Crystals of the NiAs type: lattice parameter a and density

For 12 crystals of the NiAs type, the lattice parameter a and density were calculated in Quantum ESPRESSO at the rev-vdW-DF2 level and are listed in the table. Unlike the other columns, the mean atomic mass needs no calculation and follows from the formula.

```
crystal  a (Å)  density (g/cm³)  mean atomic mass (u)
PbSe     4.255            8.002                143.09
SnSe     4.128            5.923                 98.84
PbS      4.093            7.466                119.63
GeSe     3.904            5.501                 75.80
CdS      3.842            5.829                 72.23
BeSe     3.510            4.931                 43.99
FeS      3.318            6.042                 43.95
BeS      3.294            2.764                 20.54
BS       3.046            3.264                 21.44
SiC      2.869            3.928                 20.05
AlN      2.851            3.965                 20.49
BN       2.500            3.778                 12.41
```

The largest lattice parameter a in the table belongs to PbSe (4.255 Å), the smallest to BN (2.500 Å). Sorting by mean atomic mass roughly sorts by lattice parameter a too: a higher mean atomic mass mostly goes with a larger lattice parameter a. An exception appears with PbS, whose mean atomic mass of 119.63 u exceeds that of SnSe (98.84 u). Its lattice parameter a, 4.093 Å, is nevertheless smaller than that of SnSe, 4.128 Å. Going down the group, the lattice parameter a rises at each step: GeSe 3.904 Å, SnSe 4.128 Å, PbSe 4.255 Å.